Here we list density and volume per atom for 11 crystals of four elements. The calculations used LDA and were run in SIESTA. The column for mean atomic mass is taken from the formula. No calculation was needed for it.

```
crystal              density (g/cm³)  mean atomic mass (u)  volume per atom (Å³)
AlGa3AsP3 (R3m)                 4.06                 50.50                  20.6
In2BrClO2 (Pmm2)                5.33                 62.83                  19.6
HfTaV2Ge2 (P4mm)               11.09                101.10                  15.1
TiHgBi2O6 (P4mm)                8.78                 76.24                  14.4
HfSi4Ge2C3 (Imm2)               5.45                 47.21                  14.4
Ni2PtSi4Ge (P2/m)               7.33                 62.18                  14.1
BaCaZr2O6 (P4/mmm)              5.44                 45.59                  13.9
LiZr2BiO6 (Pmm2)                5.99                 49.44                  13.7
Al4Ni2CuAg (P4/mmm)             6.57                 49.59                  12.5
HfTaW2N4 (Cm)                  15.75                 97.89                  10.3
Ca2TiSiO6 (Fm-3m)               4.23                 25.21                   9.9
```

In most cases, the mean atomic mass is higher where the density is higher. This is a tendency, not a rule. Compare HfSi4Ge2C3 and AlGa3AsP3. HfSi4Ge2C3 has the higher density, 5.45 g/cm³ against 4.06 g/cm³. But its mean atomic mass is lower, 47.21 u against 50.50 u. The density of AlGa3AsP3 is lower than that of HfSi4Ge2C3, even with heavier atoms. This comes from the space they take up. The volume per atom is 20.6 Å³ for AlGa3AsP3 and 14.4 Å³ for HfSi4Ge2C3. LiZr2BiO6 and In2BrClO2 are another exception. LiZr2BiO6 has the higher density (5.99 g/cm³ against 5.33 g/cm³), but its mean atomic mass is lower: 49.44 u against 62.83 u. Density is mean atomic mass divided by volume per atom. In2BrClO2 has the heavier atoms. But its volume per atom is 19.6 Å³, while that of LiZr2BiO6 is 13.7 Å³. The extra room makes In2BrClO2 the less dense crystal. Among these crystals, the density of HfTaW2N4 is highest, at 15.75 g/cm³. The density of AlGa3AsP3 is lowest, at 4.06 g/cm³.